A table of volume per atom and net spin moment per atom outside the frozen 4f shells for crystals of space group I4/mmm

To get a feel for how such data can be read, we start from a table of 11 crystals of space group I4/mmm. Their volume per atom and net spin moment per atom outside the frozen 4f shells were calculated with PBE in VASP 6.6.1. The mean atomic mass in the table is not a result of the calculations. It follows directly from the chemical formula.

| crystal | volume per atom (Å³) | net moment per atom, without frozen 4f (μB) | mean atomic mass (u) |
|---|---|---|---|
| Dy3Cr2B2C3 | 13.78 | 0.000 | 64.91 |
| HoGa8Ni4 | 14.61 | 0.000 | 73.65 |
| TbAl8Fe4 | 14.64 | 0.414 | 46.01 |
| NdAl8Fe4 | 14.93 | 0.432 | 44.88 |
| Tm2Hf2Mn4Si7 | 15.16 | 0.357 | 74.08 |
| TmZn8Cr4 | 15.33 | 0.000 | 69.23 |
| Ho3Ni2P6 | 18.28 | 0.000 | 72.55 |
| PrV4Al4In4 | 19.33 | 0.000 | 70.15 |
| PrCr4In8 | 21.68 | 0.000 | 97.50 |
| Tm12Mg2V2Fe | 26.53 | 0.049 | 131.38 |
| Er12Mn2Sn3 | 26.62 | 0.001 | 145.48 |

If we sort the table by volume per atom, Er12Mn2Sn3 comes out on top with 26.62 Å³, and Dy3Cr2B2C3 sits at the bottom with 13.78 Å³. The mean atomic mass and the volume per atom generally go up together here: where the mean atomic mass is higher, the volume per atom is usually larger too. We should not expect the rule to hold for every pair. For HoGa8Ni4 and TmZn8Cr4, the mean atomic mass values are 73.65 u and 69.23 u, so HoGa8Ni4 has the higher one, but the volume per atom values are 14.61 Å³ and 15.33 Å³, and the volume per atom of HoGa8Ni4 is smaller.